# Calculated effective electron mass and effective hole mass of crystals of three elements

The calculations cover 8 crystals of three elements. They were run with PBEsol in GPAW 26.7.0. The table collects the resulting effective electron mass and effective hole mass. Before these calculations, all structures had been relaxed with PBE+D3(BJ).

| crystal | electron mass (mₑ) | hole mass (mₑ) |
|---|---|---|
| MoSeS (P-3m1) | 0.6 | 0.8 |
| Bi2Te2S (R3m) | 0.1 | 0.2 |
| MoTeSe (R3m) | 0.5 | 1.1 |
| GaInSe2 (P-6m2) | 0.1 | 0.1 |
| GaInS2 (P-6m2) | 0.2 | 0.3 |
| PtSnS4 (P2/m) | 0.5 | 0.5 |
| MoSeS (P-6m2) | 0.6 | 0.8 |
| HfPtS4 (P2/m) | 0.4 | 0.5 |

A larger effective hole mass usually means a larger effective electron mass in this table. The link is a tendency, not an exact one. An exception appears with MoTeSe and MoSeS (P-3m1). Of the two, MoTeSe has the larger effective hole mass: 1.1 mₑ versus 0.8 mₑ. Its effective electron mass, however, is smaller: 0.5 mₑ versus 0.6 mₑ. Consider the 3 crystals that contain molybdenum. Their effective hole mass averages 0.9 mₑ. For all other crystals, the average is 0.3 mₑ. The effective hole mass is largest for MoTeSe (1.1 mₑ). It is smallest for GaInSe2 (0.1 mₑ).